# Films with (10-10) faces that contain sulfur: minimum direct gap and ionisation energy

The table lists the minimum direct gap and ionisation energy of 11 films with (10-10) faces that contain sulfur, calculated with HSE06 in VASP. All structures had been relaxed with PBEsol prior to these calculations.

```
crystal           crystal structure                     film  minimum direct gap (eV)  ionisation energy (eV)
Al2S3(10-10)                   R-3c                    5.2 Å                      4.1                    7.37
ZnS(10-10)                        –   10 Å, S at the surface                      3.5                    6.64
Zn3Se2S(10-10)                    –   10 Å, S at the surface                      3.1                    6.48
CdS(10-10)                 wurtzite                   14.3 Å                      2.4                    6.53
Cd3Se2S(10-10)                    –   11 Å, S at the surface                      2.2                    6.41
Cd4Se3S(10-10)                    –   15 Å, S at the surface                      2.1                    6.37
HgS(10-10)                   P3_221                    8.3 Å                      2.0                    6.26
Zn3TeS2(10-10)                    –  10 Å, Te at the surface                      1.8                    4.79
Pb6SeS5(10-10)                P-3m1                   10.9 Å                      1.3                    5.13
Sn2PbSe2S(10-10)              P-3m1                   14.5 Å                      0.6                    4.61
Sn3Se2S(10-10)                P-3m1                   10.8 Å                      0.5                    4.64
```

The highest ionisation energy is found for Al2S3(10-10), the lowest ionisation energy for Sn2PbSe2S(10-10). The data show a general trend of ionisation energy rising with minimum direct gap. Compared with CdS(10-10), Zn3Se2S(10-10) has a larger minimum direct gap (3.1 eV against 2.4 eV), while its ionisation energy is lower (6.48 eV against 6.53 eV).